## Calculated electron affinity, band gap and surface energy across films with (001) faces

Using VASP with PBE, we calculated the electron affinity, band gap and surface energy of 9 films with (001) faces, and the results are collected in the table.

| crystal | crystal structure | film | electron affinity (eV) | band gap (eV) | surface energy (J/m²) |
|---|---|---|---|---|---|
| NiWO4(001) | P2/c | 7.4 Å | 6.04 | 0.55 | 1.2 |
| SiO2(001) | P4_32_12 | 7.1 Å | 4.55 | 3.54 | 1.9 |
| TiO2(001) | Pnma | 4.5 Å | 4.26 | 2.09 | 0.7 |
| HfO2(001) | Pnma | 6.5 Å | 3.56 | 3.87 | 0.8 |
| In2WO6(001) | P4_2/mnm | 9.6 Å | 3.55 | 1.37 | 1.1 |
| CaSe(001) | rock salt | 5.9 Å | 2.47 | 2.47 | 0.4 |
| YTaO4(001) | P2_1/c | 3.8 Å | 2.17 | 3.95 | 0.8 |
| Ba2MnO3(001) | C2/c | 6.3 Å | 1.76 | 0.32 | 0.6 |
| KF(001) | rock salt | 16.3 Å | 0.80 | 5.16 | 0.2 |

Among all entries, NiWO4(001) shows the largest electron affinity (6.04 eV) and KF(001) the smallest (0.80 eV). In general, a larger electron affinity goes with a higher surface energy in this table. For TiO2(001) (electron affinity 4.26 eV, surface energy 0.7 J/m²) and In2WO6(001) (electron affinity 3.55 eV, surface energy 1.1 J/m²), the tendency fails: the larger electron affinity belongs to TiO2(001), yet its surface energy is lower.